Below are bulk modulus, Debye temperature and density for 14 crystals that contain rubidium. Every value is a calculated result. The calculations used PBEsol and were run in Quantum ESPRESSO 7.5.

```json
[
  {"crystal": "RbKCl2", "structure": "P4/mmm", "bulk modulus (GPa)": 17.7, "elastic Debye temperature (K)": 199, "density (g/cm³)": 2.479},
  {"crystal": "RbKBr2", "structure": "P4/mmm", "bulk modulus (GPa)": 14.9, "elastic Debye temperature (K)": 153, "density (g/cm³)": 3.141},
  {"crystal": "RbKF2", "structure": "P4/mmm", "bulk modulus (GPa)": 31.2, "elastic Debye temperature (K)": 267, "density (g/cm³)": 3.306},
  {"crystal": "CsRbICl", "structure": "P4mm", "bulk modulus (GPa)": 10.3, "elastic Debye temperature (K)": 109, "density (g/cm³)": 3.398},
  {"crystal": "CsRbI2", "structure": "P4/mmm", "bulk modulus (GPa)": 10.5, "elastic Debye temperature (K)": 100, "density (g/cm³)": 3.742},
  {"crystal": "Cs3RbI4", "structure": "Pm-3m", "bulk modulus (GPa)": 10.3, "elastic Debye temperature (K)": 97, "density (g/cm³)": 3.808},
  {"crystal": "Rb2MgF4", "structure": "I4/mmm", "bulk modulus (GPa)": 44.2, "elastic Debye temperature (K)": 313, "density (g/cm³)": 3.992},
  {"crystal": "RbK2AuO", "structure": "P4/mmm", "bulk modulus (GPa)": 20.6, "elastic Debye temperature (K)": 179, "density (g/cm³)": 4.253},
  {"crystal": "RbI", "structure": "CsCl type", "bulk modulus (GPa)": 13.8, "elastic Debye temperature (K)": 130, "density (g/cm³)": 4.277},
  {"crystal": "RbKCd2F6", "structure": "Fm-3m", "bulk modulus (GPa)": 62.6, "elastic Debye temperature (K)": 293, "density (g/cm³)": 4.500},
  {"crystal": "RbAgBr2", "structure": "P4/mmm", "bulk modulus (GPa)": 24.7, "elastic Debye temperature (K)": 145, "density (g/cm³)": 4.770},
  {"crystal": "RbYTe2", "structure": "R-3m", "bulk modulus (GPa)": 30.0, "elastic Debye temperature (K)": 190, "density (g/cm³)": 4.964},
  {"crystal": "CsRbPtI6", "structure": "F-43m", "bulk modulus (GPa)": 12.1, "elastic Debye temperature (K)": 102, "density (g/cm³)": 5.561},
  {"crystal": "RbW3", "structure": "Fm-3m", "bulk modulus (GPa)": 169.8, "elastic Debye temperature (K)": 234, "density (g/cm³)": 14.879}
]
```

Crystals with a higher bulk modulus mostly have a higher Debye temperature as well. The tendency does not hold for every pair. For RbAgBr2, the bulk modulus is higher than for RbKCl2 (24.7 GPa and 17.7 GPa), but the Debye temperature is lower (145 K and 199 K). Consider the 3 crystals that contain fluorine. Their Debye temperature averages 291 K. The remaining crystals average 149 K.